We ran PW91 calculations in GPAW for 9 crystals of space group Pm. The table gives the resulting effective hole mass and band gap for each of them. The structures used here come from an earlier relaxation with PBE.

```
crystal	hole mass (mₑ)	band gap (eV)
Mg3CdHg2Te6	0.14	0.474
Al3GaIn4As2P6	0.15	0.378
Ga2BP3	0.24	0.782
AlGa3B2P6	0.25	0.862
AlGaBP3	0.28	0.904
Al3GaB2P6	0.31	0.906
Al2BP3	0.34	0.939
Mg3Zn4CdO8	0.77	1.270
Si5GeN8	1.10	3.931
```

The largest effective hole mass in the table belongs to Si5GeN8, with 1.10 mₑ, and the smallest to Mg3CdHg2Te6, with 0.14 mₑ. On the whole, a larger effective hole mass tends to come with a larger band gap. Al3GaIn4As2P6 and Mg3CdHg2Te6 go against this tendency. With an effective hole mass of 0.15 mₑ, Al3GaIn4As2P6 is above Mg3CdHg2Te6 (0.14 mₑ), while the band gap of Al3GaIn4As2P6, 0.378 eV, is smaller than that of Mg3CdHg2Te6, 0.474 eV.